# Band gap and density of crystals that contain potassium

Below are the band gap and density of 7 crystals that contain potassium. Each value comes from a PBE+D3(BJ) calculation carried out in GPAW 26.7.0.

```
crystal             band gap (eV)  density (g/cm³)
KSn2 (cubic Laves)            0.0            5.006
KI3 (I4/mmm)                  0.0            4.406
KZn2 (cubic Laves)            0.0            4.091
K4Ga4Se7S (P3m1)              0.0            3.607
K5CuSb2 (R-3m)                1.0            3.040
K2CaH2I2 (P4/mmm)             3.5            2.809
KClO4 (F-43m)                 5.2            2.166
```

Crystals with a larger band gap tend to have a lower density.